For this table I ran the unnamed code with PBEsol on 15 crystals of space group C2/m and took their mean nearest-neighbour distance, formation energy and maximum atomic spin moment from the output.

```
crystal       mean nearest-neighbour distance (Å)  formation energy (eV/atom)  max. spin moment of an atom (μB)
NbV3O8                                       1.94                     -2.4965                             1.024
Ba2MoSnP4O16                                 1.68                     -2.4358                             1.033
V3WO8                                        1.93                     -2.3439                             1.104
Sr4MnCuO6                                    2.10                     -2.3016                             2.797
Sr4RuSbO8                                    2.12                     -2.2591                             0.270
Ba3IrO6                                      2.14                     -2.0825                             1.255
Hf2NbVN4                                     2.16                     -1.4989                             0.428
LiFeS2                                       2.34                     -0.7592                             0.986
NbV3Se8                                      2.47                     -0.6505                             1.149
Al5FeCu4                                     2.43                     -0.2174                             0.742
CoRhIr2                                      2.61                      0.0183                             1.530
Ni7Pd                                        2.45                      0.0314                             0.712
Fe5Ni2                                       2.43                      0.0663                             2.365
Fe4Ni3                                       2.39                      0.1194                             2.530
CoAu2Rh                                      2.70                      0.2690                             1.917
```

CoAu2Rh comes out on top in formation energy at 0.2690 eV/atom, while NbV3O8 sits at the bottom with -2.4965 eV/atom. Where the mean nearest-neighbour distance is larger, the formation energy is mostly higher as well. I'd point out NbV3Se8 and Fe4Ni3 as a counterexample. NbV3Se8 has a mean nearest-neighbour distance of 2.47 Å and Fe4Ni3 one of 2.39 Å, while their formation energies are -0.6505 eV/atom and 0.1194 eV/atom, so the formation energy of NbV3Se8 is lower. The same happens with CoRhIr2 and Fe5Ni2. The mean nearest-neighbour distance is 2.61 Å for CoRhIr2 and 2.43 Å for Fe5Ni2, so the mean nearest-neighbour distance of CoRhIr2 is larger, and still the formation energy of CoRhIr2 (0.0183 eV/atom) is lower than that of Fe5Ni2 (0.0663 eV/atom).